### Crystals of three elements: calculated minimum optical phonon frequency and mean nearest-neighbour distance

We calculated the minimum optical phonon frequency and mean nearest-neighbour distance of 8 crystals of three elements using PBE+rVV10L as implemented in VASP 6.6.1, and the results are collected in the following table.

```
crystal,structure,min. optical phonon at Γ (cm⁻¹),mean nearest-neighbour distance (Å)
K3AuO,Pm-3m,49,2.85
Cs2PdC2,P-3m1,27,2.24
PbZrO3,cubic perovskite,-124,2.26
Ga2AsP,P-4m2,85,2.41
LiPd2As,Heusler,106,2.65
CaAlSi,P-6m2,103,2.70
SiCO4,F-43m,-221,1.41
PbTiO3,cubic perovskite,-162,2.14
```

The minimum optical phonon frequency is highest for LiPd2As (106 cm⁻¹) and lowest for SiCO4 (-221 cm⁻¹). The mean nearest-neighbour distance and the minimum optical phonon frequency tend to increase together, so that crystals whose mean nearest-neighbour distance is larger mostly show a higher minimum optical phonon frequency. For K3AuO and LiPd2As the tendency does not hold. With 2.85 Å, the mean nearest-neighbour distance of K3AuO is larger than the 2.65 Å of LiPd2As, yet its minimum optical phonon frequency, 49 cm⁻¹, is lower than 106 cm⁻¹. The 4 crystals that contain oxygen have a mean minimum optical phonon frequency of -114 cm⁻¹, while the remaining ones average 80 cm⁻¹. Although Cs2PdC2 and PbZrO3 have nearly the same mean nearest-neighbour distance (2.24 Å and 2.26 Å), their minimum optical phonon frequencies differ clearly, at 27 cm⁻¹ and -124 cm⁻¹.

Following common practice, imaginary phonon frequencies appear in the table with a negative sign. A structure with such a mode is not stable in the form in which it was computed.